**Minimum direct gap, density and mean nearest-neighbour distance for crystals that contain gallium**

The table below lists the minimum direct gap, density and mean nearest-neighbour distance of 11 crystals that contain gallium, calculated with LDA in the unnamed code.

```
crystal    structure  minimum direct gap (eV)  density (g/cm³)  mean nearest-neighbour distance (Å)
Sc3GaInN5        R3m                    1.627            5.996                                 2.19
AgGaS2           R3m                    0.637            5.570                                 2.39
GaN            P-6m2                    1.865            5.477                                 1.83
AlGa2Sb3        P3m1                    0.200            5.272                                 2.62
GaInSeS          R3m                    0.670            5.104                                 2.47
Ga5As3P2         R3m                    0.913            5.024                                 2.37
AlGa2As3        P3m1                    0.778            4.903                                 2.43
GaAlN2          P3m1                    3.086            4.864                                 1.89
Ga2SeS         P-6m2                    1.098            4.718                                 2.37
GaS             R-3m                    1.500            4.096                                 2.31
GaAlP2          P3m1                    1.619            3.322                                 2.34
```

There is a tendency for the minimum direct gap to be smaller where the mean nearest-neighbour distance is larger. For GaInSeS and AgGaS2, the tendency is reversed. Although GaInSeS has the larger mean nearest-neighbour distance (2.47 Å against 2.39 Å), its minimum direct gap of 0.670 eV is larger than that of AgGaS2, 0.637 eV. Among these crystals, the largest minimum direct gap belongs to GaAlN2, at 3.086 eV, and the smallest to AlGa2Sb3, at 0.200 eV. Split by whether they contain nitrogen, the crystals give mean values of minimum direct gap of 2.193 eV for the 3 that do and 0.927 eV for those that do not.